Listed below are 9 crystals that contain oxygen together with their band gaps, as calculated with PBE in Quantum ESPRESSO 7.5. The mean atomic mass is not a result of the calculations. It follows directly from the chemical formula. Newcomers should be aware that PBE usually gives band gaps that are smaller than measured values. A word of caution is in order. Such calculations do not establish that all of these crystals can be made, and some exist only on paper.

| crystal | band gap (eV) | mean atomic mass (u) |
|---|---|---|
| Li2ScInO4 (P-3m1) | 2.378 | 29.71 |
| Al2GaInO6 (P-3m1) | 2.498 | 33.45 |
| Ca2FeSbO6 (P2_1/m) | 0.000 | 35.38 |
| Zr2HfTi2O10 (R-3m) | 1.736 | 41.11 |
| Ba2SrNb3O9 (P-3m1) | 0.000 | 52.33 |
| ZrHfO4 (I4_1/amd) | 3.504 | 55.62 |
| Sr2TaInO6 (Fm-3m) | 4.064 | 56.70 |
| NbRuPb2O6 (I4/m) | 0.000 | 70.44 |
| LuY2Bi3O9 (P31m) | 2.244 | 74.91 |

No clear connection between the mean atomic mass and the band gap emerges from these data. For the 3 crystals that contain indium, the band gap averages 2.980 eV. The other crystals in the table average 1.247 eV.